Computed gap between filled and empty levels, change in volume per atom and substitution energy of nitrogen-doped crystals

Each row is one of 17 nitrogen-doped crystals, and the columns give the gap between filled and empty levels, change in volume per atom and substitution energy. The numbers are calculated, using PBEsol as implemented in the unnamed plane-wave code.

| crystal | crystal structure | defect | gap between filled and empty levels (eV) | change in volume (%) | substitution energy (eV) |
|---|---|---|---|---|---|
| Ga2O3 | C2/m | N-doped, cell of 30 atoms | 1.11 | 0.8 | 4.634 |
| TaSbO5 | Pm | N-doped, cell of 28 atoms | 1.09 | 0.3 | 4.550 |
| TiSiGeSnO8 | Imm2 | N-doped, cell of 36 atoms | 0.93 | 0.6 | 4.532 |
| MgSb2O6 | P4_2/mnm | N-doped, cell of 36 atoms | 0.82 | 0.7 | 4.644 |
| K6Si2O7 | P2_1/c | N-doped, cell of 30 atoms | 0.54 | 1.0 | 5.338 |
| MgTa2O6 | Pmn2_1 | N-doped, cell of 36 atoms | 0.51 | 0.6 | 5.252 |
| HfTi3O8 | Cm | N-doped, cell of 36 atoms | 0.36 | 0.6 | 5.479 |
| BaTi2PbO6 | I4mm | N-doped, cell of 40 atoms | 0.32 | 0.8 | 5.073 |
| Li2MnO3 | C2/m | N-doped, cell of 36 atoms | 0.25 | 0.4 | 4.192 |
| TiNiO3 | R-3 | N-doped, cell of 40 atoms | 0.14 | -0.4 | 3.659 |
| ZnWO4 | P2/c | N-doped, cell of 24 atoms | 0.13 | 0.7 | 4.846 |
| SnTe | rock salt | N-doped, cell of 32 atoms | 0.00 | -1.5 | 2.279 |
| MgZnCdO3 | P3m1 | N-doped, cell of 36 atoms | 0.00 | 0.1 | 4.765 |
| HfTiSe4 | Pc | N-doped, cell of 24 atoms | 0.00 | -1.0 | 1.025 |
| SrCu2S2 | I4/mmm | N-doped, cell of 25 atoms | 0.00 | -2.2 | 3.255 |
| Mg2ZnCdO4 | P4/mmm | N-doped, cell of 32 atoms | 0.00 | -0.4 | 4.488 |
| HgS | zinc blende | N-doped, cell of 32 atoms | 0.00 | -2.9 | 3.292 |

The substitution energy and the change in volume per atom mostly go up together here. Where the substitution energy is higher, the change in volume per atom is usually larger too. N-doped MgTa2O6 and N-doped Ga2O3 go against the trend. N-doped MgTa2O6 has the higher substitution energy of the two (5.252 eV versus 4.634 eV), but its change in volume per atom of 0.6 % is smaller than the 0.8 % we get for N-doped Ga2O3. The same thing happens with N-doped MgZnCdO3 and N-doped TiSiGeSnO8. N-doped MgZnCdO3 has a higher substitution energy than N-doped TiSiGeSnO8 (4.765 eV versus 4.532 eV), and still its change in volume per atom is smaller, 0.1 % compared with 0.6 %.

These defect energies are for neutral defects, with atoms exchanged with the pure elements.